### Calculated values of outward shift of the neighbours, defect formation energy, density of states near the Fermi level and maximum shift of a host atom across molybdenum vacancies

Using r2SCAN as implemented in VASP, we computed the outward shift of the neighbours, defect formation energy, density of states near the Fermi level and maximum shift of a host atom of 9 molybdenum vacancies. The table below summarizes these values.

```
crystal	crystal structure	defect	mean outward shift of neighbours (Å)	defect formation energy (eV)	DOS within 0.4 eV of the Fermi level (states/eV per atom)	max. shift of a host atom (Å)
PtIrMo6	Pm-3	Mo vacancy, cell of 31 atoms	-0.062	2.134	1.0	0.15
OsMo3	Pm-3n	Mo vacancy, cell of 31 atoms	-0.052	2.470	0.9	0.14
Ti2NbMoN4	P-3m1	Mo vacancy, cell of 31 atoms	0.057	2.497	0.6	0.20
MoAs	P6_3/mmc	Mo vacancy (site 1 of 2), cell of 31 atoms	-0.062	1.269	0.5	0.07
TiMo3CN3	P3m1	Mo vacancy (site 2 of 3), cell of 31 atoms	0.078	4.244	0.4	0.29
ZrMoN2	P-6m2	Mo vacancy, cell of 31 atoms	0.225	-0.294	0.4	0.39
WMo7N8	Cm	Mo vacancy (site 5 of 5), cell of 31 atoms	0.000	0.885	0.4	0.14
MoB2	R-3m	Mo vacancy, cell of 23 atoms	-0.035	3.356	0.3	0.08
TiTaAl12Mo2	I4/mmm	Mo vacancy, cell of 31 atoms	-0.030	1.725	0.3	0.10
```

The 4 crystals that contain nitrogen have a mean outward shift of the neighbours of 0.090 Å, while the others average -0.048 Å. As a rule, though not without exceptions, a larger maximum shift of a host atom goes along with a larger outward shift of the neighbours in this set. An exception is the Mo vacancy in PtIrMo6: its maximum shift of a host atom is larger than that of the Mo vacancy in TiTaAl12Mo2 (0.15 Å against 0.10 Å), yet its outward shift of the neighbours is smaller (-0.062 Å against -0.030 Å).

The defects are neutral, and their energies refer to atoms exchanged with the pure elements.